# Calculated values: defect formation energy and density of states near the Fermi level of point defects in crystals that contain aluminium

We calculated the defect formation energy and density of states near the Fermi level of 12 point defects in crystals that contain aluminium with LDA in Quantum ESPRESSO. The table collects the results.

```
crystal      crystal structure                                                                               defect  defect formation energy (eV)  DOS within 0.4 eV of the Fermi level (states/eV per atom)
AlCo2Pb2                 P-3m1                                                    Al interstitial, cell of 31 atoms                           0.3                                                        0.8
Al3Rh2Ir                  Cmmm                          Rh-on-Al antisite (next to 2 Ir and 6 Rh), cell of 24 atoms                           2.9                                                        0.4
AlIr                 CsCl type                                                     N interstitial, cell of 33 atoms                           2.7                                                        0.2
Al5BP2N4                  P3m1                                                     B interstitial, cell of 37 atoms                           0.7                                                        0.1
Zr2AlC                P6_3/mmc                                                    Al interstitial, cell of 33 atoms                          -1.0                                                        0.4
NbAlCo6                 P4/mmm                                                  Al-on-Nb antisite, cell of 32 atoms                           0.4                                                        1.4
Al5Ni2Cu2Pt               P3m1                           Al vacancy (next to 6 Al, 1 Cu and 4 Ni), cell of 29 atoms                           2.7                                                        0.4
Al2Cu3Ru3                 R-3m                                 Cu vacancy (next to 2 Cu and 6 Ru), cell of 31 atoms                           1.3                                                        0.7
Ti5Al2C3                  R-3m                                                     O interstitial, cell of 41 atoms                          -4.4                                                        0.3
BaAl4                   I4/mmm  Al vacancy (4-fold site), +1.5% biaxial strain in the (001) plane, cell of 24 atoms                           1.3                                                        0.3
Hf2TiAlC4                 Pmmm                                                  Hf-on-Ti antisite, cell of 32 atoms                          -0.2                                                        0.3
ZrHfAl                    Ima2                                                         Zr vacancy, cell of 23 atoms                           3.2                                                        0.9
```

For these crystals, density of states near the Fermi level and defect formation energy are not clearly related. Of all entries, the Al-on-Nb antisite in NbAlCo6 has the highest density of states near the Fermi level and the B interstitial in Al5BP2N4 the lowest density of states near the Fermi level, with 1.4 states/eV per atom and 0.1 states/eV per atom. All defects are neutral. Their energies are given for exchange of atoms with the pure elements.